### Density of states near the Fermi level, degree of spin polarisation near the Fermi level and Fermi velocity of crystals that contain cobalt

The table gives calculated values of the density of states near the Fermi level, degree of spin polarisation near the Fermi level and Fermi velocity for 14 crystals that contain cobalt. The calculations were done in FLEUR with WC. A separate method, r2SCAN, was used to relax the crystal structures before these calculations were made.

```
crystal             DOS within 0.2 eV of the Fermi level (states/eV per atom)  degree of spin polarisation (%)  mean Fermi velocity (×10⁵ m/s)
CoSi (CsCl type)                                                        0.893                             56.9                            2.56
MnCo2Sn (Heusler)                                                       0.348                             78.6                            5.14
CoCu2Sn (Heusler)                                                       0.815                             45.6                            3.69
Co3Pt (Cu3Au type)                                                      1.223                             68.9                            3.23
MnCo (CsCl type)                                                        0.887                             82.2                            3.23
Mn2CoPd (P4/mmm)                                                        0.547                             58.0                            3.33
VCo (CsCl type)                                                         1.043                             71.5                            2.59
ZrCo (CsCl type)                                                        1.022                              8.9                            3.59
MnCo2Pb (Heusler)                                                       0.413                             53.5                            4.88
Mn2CoNi (P4/mmm)                                                        0.823                             47.5                            2.47
CoRu3 (Pmm2)                                                            1.036                              1.3                            3.80
FeCo2Pd (I4/mmm)                                                        1.006                             70.6                            3.13
CoCu (NiAs type)                                                        0.946                             63.5                            3.32
CoNiPdPt (P2/m)                                                         1.337                             71.3                            2.66
```

Looking at the degree of spin polarisation near the Fermi level, the two ends of the range are MnCo with 82.2 % and CoRu3 with 1.3 %. Knowing the degree of spin polarisation near the Fermi level of a crystal here does not say much about its Fermi velocity.